# Crystals of space group I4/mmm: Drude plasma energy, minimum optical phonon frequency and mean nearest-neighbour distance

This table covers 10 crystals of space group I4/mmm and gives Drude plasma energy, minimum optical phonon frequency and mean nearest-neighbour distance for each. The values come from r2SCAN calculations run in the unnamed plane-wave code.

```
crystal,Drude plasma energy (eV),min. optical phonon at Γ (cm⁻¹),mean nearest-neighbour distance (Å)
InCuAu2,8.966,64.9,2.842
PtRhRu2,8.932,152.3,2.685
PtRhIr2,8.678,130.0,2.724
Au3Pd,7.158,86.2,2.858
CuPt2,6.805,93.5,2.643
Ti2NbCN2,6.472,209.4,2.129
LaCu2Si2,4.966,93.0,2.575
YAg2B2C,4.920,56.0,1.959
YIr2Si2,4.448,108.8,2.539
BaRu2As2,2.978,76.2,2.631
```

- At the top for Drude plasma energy stands InCuAu2, with 8.966 eV. At the bottom stands BaRu2As2, with 2.978 eV.
- Sort the rows by mean nearest-neighbour distance, and the Drude plasma energy mostly rises along with it.
- One exception is BaRu2As2. Its mean nearest-neighbour distance is larger than that of Ti2NbCN2, 2.631 Å against 2.129 Å. Yet its Drude plasma energy is lower, 2.978 eV against 6.472 eV.
- In mean nearest-neighbour distance, CuPt2 and BaRu2As2 are close, at 2.643 Å and 2.631 Å. In Drude plasma energy they are far apart, at 6.805 eV and 2.978 eV.